For 12 crystals of space group Pm-3m that contain selenium, the maximum zone-centre phonon frequency without LO shift and lattice parameter a were computed with PBEsol. The program used was VASP. The table summarises the results.

```json
[
  {"crystal": "SnPb3Se4", "max. phonon at Γ, no LO shift (cm⁻¹)": 98, "a (Å)": 6.069},
  {"crystal": "Sn4SeS3", "max. phonon at Γ, no LO shift (cm⁻¹)": 107, "a (Å)": 5.801},
  {"crystal": "Pb4SeS3", "max. phonon at Γ, no LO shift (cm⁻¹)": 112, "a (Å)": 5.961},
  {"crystal": "Ba4Te3Se", "max. phonon at Γ, no LO shift (cm⁻¹)": 113, "a (Å)": 6.856},
  {"crystal": "Ba3GeSe4", "max. phonon at Γ, no LO shift (cm⁻¹)": 148, "a (Å)": 6.408},
  {"crystal": "Sr3CaSe4", "max. phonon at Γ, no LO shift (cm⁻¹)": 161, "a (Å)": 6.132},
  {"crystal": "Al3InSe4", "max. phonon at Γ, no LO shift (cm⁻¹)": 185, "a (Å)": 5.527},
  {"crystal": "Sr4SeS3", "max. phonon at Γ, no LO shift (cm⁻¹)": 200, "a (Å)": 6.037},
  {"crystal": "Ca3ZnSe4", "max. phonon at Γ, no LO shift (cm⁻¹)": 227, "a (Å)": 5.761},
  {"crystal": "Mg4TeSe3", "max. phonon at Γ, no LO shift (cm⁻¹)": 277, "a (Å)": 5.579},
  {"crystal": "Ca3SnSe", "max. phonon at Γ, no LO shift (cm⁻¹)": 324, "a (Å)": 5.394},
  {"crystal": "Ca3SeC", "max. phonon at Γ, no LO shift (cm⁻¹)": 380, "a (Å)": 4.891}
]
```

Among these crystals, the maximum zone-centre phonon frequency without LO shift is highest for Ca3SeC and lowest for SnPb3Se4, with values of 380 cm⁻¹ and 98 cm⁻¹ respectively. The table suggests an inverse connection between lattice parameter a and maximum zone-centre phonon frequency without LO shift. Crystals with a larger lattice parameter a usually show a lower maximum zone-centre phonon frequency without LO shift.

The trend does not hold for Sr3CaSe4 and Sn4SeS3. Although the lattice parameter a of Sr3CaSe4 is larger (6.132 Å compared with 5.801 Å), its maximum zone-centre phonon frequency without LO shift of 161 cm⁻¹ is higher than the 107 cm⁻¹ of Sn4SeS3. The 4 crystals that contain calcium have a mean maximum zone-centre phonon frequency without LO shift of 273 cm⁻¹, while the others have a mean of 155 cm⁻¹.